The table lists 6 crystals with the Heusler structure with their formation energy and lattice parameter a. All values were calculated with optB88-vdW in SIESTA.

```
crystal,formation energy (eV/atom),a (Å)
Ni2AgSn,0.026,6.212
Ni2CuSn,-0.065,6.013
Ni2AuSn,-0.038,6.220
CoNi2Sn,0.080,5.979
NbAlRu2,-0.647,6.207
Al2RhIr,-1.047,6.047
```

In this table, the formation energy and the lattice parameter a show no clear relation.